Here we report the defect formation energy, maximum atomic spin moment and density of states near the Fermi level for 7 point defects in crystals that contain selenium, all calculated with PBE+D3(BJ) using VASP 6.6.1.

| crystal | crystal structure | defect | defect formation energy (eV) | max. spin moment of an atom (μB) | DOS within 0.4 eV of the Fermi level (states/eV per atom) |
|---|---|---|---|---|---|
| TaVSe4 | P-6m2 | V-on-Ta antisite, −0.8% biaxial strain in the (0001) plane, cell of 24 atoms | 0.3 | 0.94 | 0.546 |
| NbVSe4 | P-6m2 | Nb vacancy, cell of 23 atoms | 4.4 | 0.81 | 0.538 |
| VMoSeS3 | P3m1 | V vacancy, cell of 23 atoms | 5.4 | 0.00 | 0.364 |
| VMoSe3S | P3m1 | Se vacancy (site 3 of 3), cell of 23 atoms | 3.0 | 0.77 | 0.365 |
| V2TeSeS2 | P3m1 | V vacancy (next to 6 S), cell of 35 atoms | 4.7 | 0.84 | 0.540 |
| TaVW2Se8 | Pmm2 | Se vacancy (site 1 of 4), cell of 23 atoms | 2.1 | 0.00 | 0.245 |
| VWSe2S2 | P3m1 | Se-on-W antisite, cell of 24 atoms | 5.4 | 0.70 | 0.470 |

As a rule, though not without exceptions, the density of states near the Fermi level is higher where the maximum atomic spin moment is larger. The tendency does not hold for the Se vacancy in VMoSe3S and the Se-on-W antisite in VWSe2S2. Although the Se vacancy in VMoSe3S has a larger maximum atomic spin moment (0.77 μB, against 0.70 μB for the Se-on-W antisite in VWSe2S2), its density of states near the Fermi level of 0.365 states/eV per atom is lower than the 0.470 states/eV per atom of the Se-on-W antisite in VWSe2S2. Neutral defects only: the energies count atoms as exchanged with the pure elements.